## Shear modulus, minimum optical phonon frequency, volume per atom and elastic constant C44 of crystals that contain titanium

Listed below are 12 crystals that contain titanium together with their shear modulus, minimum optical phonon frequency, volume per atom and elastic constant C44. The values come from MACE-MPA-0 calculations performed in MACE 0.3.16.

\begin{tabular}{lrrrrr}
\hline
crystal & structure & shear modulus (GPa) & min. optical phonon at Γ (cm⁻¹) & volume per atom (Å³) & C44 (GPa) \\
\hline
YTiSO6 & P312 & 65.38 & 124.48 & 11.26 & 61.59 \\
TiNbS4 & P-4m2 & 10.88 & 51.21 & 18.26 & 2.11 \\
TiIrAs & half-Heusler & 42.71 & 170.99 & 17.68 & 40.82 \\
TiVGe & I4/mmm & 76.82 & 127.97 & 15.13 & 78.08 \\
Ba3Zr2TiO9 & P-3m1 & 87.01 & 67.15 & 14.62 & 88.55 \\
TiTaAl3Co3 & R-3m & 62.84 & -66.98 & 13.55 & 51.60 \\
ZrTi2Si2 & I4/mmm & 42.51 & 122.37 & 16.56 & 84.55 \\
HfTiCN & R-3m & 175.96 & 90.42 & 11.09 & 182.20 \\
Hf4TiCN4 & R3m & 153.46 & 70.60 & 11.42 & 158.47 \\
Ti2AgSbO6 & R3 & 12.87 & 81.21 & 14.34 & 0.72 \\
Ti2Cu3RuW2 & I4mm & 35.22 & 42.76 & 14.36 & 73.31 \\
Ti2CoCu3W2 & I4mm & 28.56 & 15.59 & 13.95 & 71.60 \\
\hline
\end{tabular}

The shear moduli and elastic constants C44 broadly follow each other: where the shear modulus is higher, the elastic constant C44 is mostly higher too. YTiSO6 and ZrTi2Si2 run counter to this tendency. YTiSO6 has the higher shear modulus of the two, 65.38 GPa against 42.51 GPa, but a lower elastic constant C44, 61.59 GPa against 84.55 GPa. The elastic constants C44 range from 0.72 GPa for Ti2AgSbO6 to 182.20 GPa for HfTiCN. By convention, imaginary phonon frequencies are reported in the table as negative numbers. A structure with such a frequency is not stable in its present form.